Table of maximum gap near the Fermi level, maximum shift of a host atom and outward shift of the neighbours for point defects in crystals that contain germanium

The table below gives calculated maximum gap near the Fermi level, maximum shift of a host atom and outward shift of the neighbours for 7 point defects in crystals that contain germanium, obtained with LDA as implemented in GPAW 26.7.0.

| crystal | crystal structure | defect | max. gap near the Fermi level (eV) | max. shift of a host atom (Å) | mean outward shift of neighbours (Å) |
|---|---|---|---|---|---|
| SiGeO4 | P2_1 | O vacancy (site 4 of 4), cell of 23 atoms | 4.4 | 0.5 | -0.3 |
| GeO2 | P3_221 | Ge vacancy, cell of 26 atoms | 1.5 | 0.7 | -0.3 |
| Si2Ge3SnN8 | Pm | N vacancy (site 4 of 8), cell of 27 atoms | 0.6 | 0.5 | -0.2 |
| Ge4SN4O | Cm | N vacancy (site 2 of 2), cell of 29 atoms | 1.1 | 0.3 | -0.1 |
| Si3Ge3N8 | R3 | N vacancy (next to 1 Ge and 2 Si), cell of 27 atoms | 1.2 | 0.3 | -0.1 |
| SiGe | zinc blende | Ge-on-Si antisite, cell of 32 atoms | 0.4 | 0.0 | 0.0 |
| Si4Ge5Sn | Cm | Sn-on-Ge antisite (site 4 of 5), cell of 30 atoms | 0.3 | 0.1 | 0.1 |

The O vacancy in SiGeO4 has the largest maximum gap near the Fermi level of all entries, at 4.4 eV. At the other end is the Sn-on-Ge antisite in Si4Ge5Sn, with 0.3 eV. On the whole, maximum gap near the Fermi level and outward shift of the neighbours move in opposite directions: where the maximum gap near the Fermi level is larger, the outward shift of the neighbours tends to be smaller. One counter-example is the N vacancy in Si3Ge3N8, whose maximum gap near the Fermi level of 1.2 eV is larger than the 0.6 eV of the N vacancy in Si2Ge3SnN8. Even so, its outward shift of the neighbours is larger, at -0.1 Å compared with -0.2 Å. Averaged over the 3 entries that contain oxygen, the maximum gap near the Fermi level is 2.3 eV, compared with 0.6 eV for the rest.